Computed distance to the site's neighbours and substitution energy for point defects in crystals that contain arsenic

Runs in UPET with PET-OMat-S gave the distance to the site's neighbours and substitution energy of the 16 point defects in crystals that contain arsenic listed in the table.

```
crystal      crystal structure                             defect  mean distance to neighbours (Å)  substitution energy (eV)
AlInAsP                   P3m1          C-doped, cell of 36 atoms                           2.1566                       2.1
BaPd2As2                I4/mmm         Cs-doped, cell of 25 atoms                           3.7525                       2.0
GaAs                  wurtzite         Bi-doped, cell of 48 atoms                           2.6907                       1.2
In4AsP3                    R3m         Pb-doped, cell of 32 atoms                           2.6962                       1.2
In2SbAs                   P3m1         Sn-doped, cell of 36 atoms                           2.8152                       0.7
AlIn2As2P                 P3m1         Cd-doped, cell of 24 atoms                           2.5992                       0.7
In4AsN3                  P-43m         Sn-doped, cell of 32 atoms                           2.8777                       0.5
Ga3As2P                   P3m1         Be-doped, cell of 24 atoms                           2.2607                       0.4
Cu6PtAs                  Fm-3m         Pd-doped, cell of 32 atoms                           2.6394                       0.2
BaMn2As2                I4/mmm         Sr-doped, cell of 25 atoms                           3.6456                       0.1
Si3Ge3As2P4                  –  Se-doped, sheet, cell of 36 atoms                           2.4697                      −0.1
Ga3Sb2As                  P3m1         Se-doped, cell of 24 atoms                           2.6799                      −0.1
Cu3AsS4                  P-43m         Cd-doped, cell of 32 atoms                           2.5340                      −0.2
Na2Mg2SbAs                Pmma         Te-doped, cell of 24 atoms                           3.2308                      −0.4
BeSnAs2                  I-42d         Al-doped, cell of 32 atoms                           2.4956                      −0.4
In2AsP                  Pmn2_1         Se-doped, cell of 32 atoms                           2.7744                      −0.5
```

The substitution energy and the distance to the site's neighbours did not follow each other in any clear way here. At the top of the range for substitution energy stood C-doped AlInAsP with 2.1 eV, and at the bottom stood Se-doped In2AsP with −0.5 eV. The defects were neutral. Their energies were taken with atoms exchanged with the pure elements.